The table below covers 8 films that contain oxygen and gives the band gap and net spin moment per atom of each. HSE06 calculations in VASP supply every value. The calculations start from structures already relaxed with r2SCAN.

| crystal | crystal structure | film | band gap (eV) | net moment per atom (μB) |
|---|---|---|---|---|
| MnSeO3(100) | Pnma | 9.0 Å | 3.7 | 1.00 |
| NaCoO2(11-20) | R-3m | 4.3 Å | 2.8 | 0.67 |
| Ta2CoO6(001) | P4_2/mnm | 4.5 Å | 2.7 | 0.33 |
| FeHO2(100) | Pmn2_1 | 8.3 Å | 2.6 | 1.25 |
| KMgNiIO6(11-20) | P312 | 10.4 Å | 1.9 | 0.10 |
| VO2(001) | P4_2/mnm | 4.2 Å | 1.9 | 0.11 |
| NaNiO2(100) | C2/m | 10.1 Å | 1.8 | 0.25 |
| NiAsO4(110) | I4_1md | 13.2 Å | 1.3 | 0.17 |

KMgNiIO6(11-20) shows the smallest net spin moment per atom (0.10 μB), while FeHO2(100) shows the largest (1.25 μB). The data show a tendency for the band gap to follow the net spin moment per atom, so crystals with a larger net spin moment per atom mostly show a larger band gap. FeHO2(100) breaks the pattern relative to NaCoO2(11-20). Its net spin moment per atom is larger (1.25 μB against 0.67 μB), while its band gap is smaller (2.6 eV against 2.8 eV). The 3 crystals that contain nickel have a mean net spin moment per atom of 0.17 μB. The others average 0.67 μB.